**Densities of states near the Fermi level for a set of crystals that contain tungsten**

Calculated densities of states near the Fermi level are given for 12 crystals that contain tungsten, using r2SCAN as implemented in VASP. Unlike the other columns, the mean atomic mass comes from the formula alone.

| crystal | structure | DOS within 0.2 eV of the Fermi level (states/eV per atom) | mean atomic mass (u) |
|---|---|---|---|
| TaW2Mo2 | C2/m | 0.41 | 148 |
| Nb2WMo2 | R-3m | 0.50 | 112 |
| WMo2 | C2/m | 0.49 | 125 |
| NbW7 | Cmmm | 0.37 | 172 |
| Al5CuW2 | P4/mmm | 0.09 | 71 |
| Ti3WSi3Ge | Pm | 0.45 | 61 |
| Ti2W | Cmcm | 1.17 | 93 |
| VWN2 | Pmma | 0.48 | 66 |
| Ta2W2Mo | Cm | 0.52 | 165 |
| ZrWSi2 | Pmmm | 0.51 | 83 |
| AlCoCuW | P4mm | 0.50 | 83 |
| WAs | wurtzite | 0.89 | 129 |

Across the set, density of states near the Fermi level spans 0.09 states/eV per atom (Al5CuW2) to 1.17 states/eV per atom (Ti2W). No clear relation between mean atomic mass and density of states near the Fermi level is apparent in this table.